For 20 crystals of three elements, the minimum direct gap and lattice thermal conductivity at 300 K were calculated with r2SCAN using the unnamed code. The results are given below.

```
crystal    structure  minimum direct gap (eV)  lattice thermal conductivity at 300 K (W/(m K))
InCuTe2        P-4m2                      0.3                                                8
Cd2HgTe3        P3m1                      0.4                                                2
Ga5SbAs4        Imm2                      0.5                                               24
Cd2SnO4         Imma                      0.9                                                9
Ga5As4P         Imm2                      1.2                                               33
MgHgSe2        I-42d                      1.2                                                1
Zn5Cd2Se7        R3m                      1.3                                                6
Zn2CdTe3        P3m1                      1.3                                                5
Zn5Cd2Te7        R3m                      1.4                                                5
GaB2P3          P3m1                      1.5                                               73
GeSnO4        I4_1md                      1.9                                               17
MgZn2Te3      Cmc2_1                      2.1                                               10
MgCdTe2        I-42d                      2.1                                                5
LaScO3         P-6m2                      2.4                                               10
MgHfN2          R-3m                      2.8                                               19
ScVO4       I4_1/amd                      3.0                                                4
Ca2SnO4         Pbam                      3.5                                               11
Sr6HfO8        Fm-3m                      4.1                                                5
ScTaO4          P2/c                      4.7                                                9
MgHfO3           R3c                      5.9                                               12
```

The lattice thermal conductivity at 300 K and the minimum direct gap show no clear relation in this table. The lattice thermal conductivity at 300 K ranges from 1 W/(m K) for MgHgSe2 to 73 W/(m K) for GaB2P3.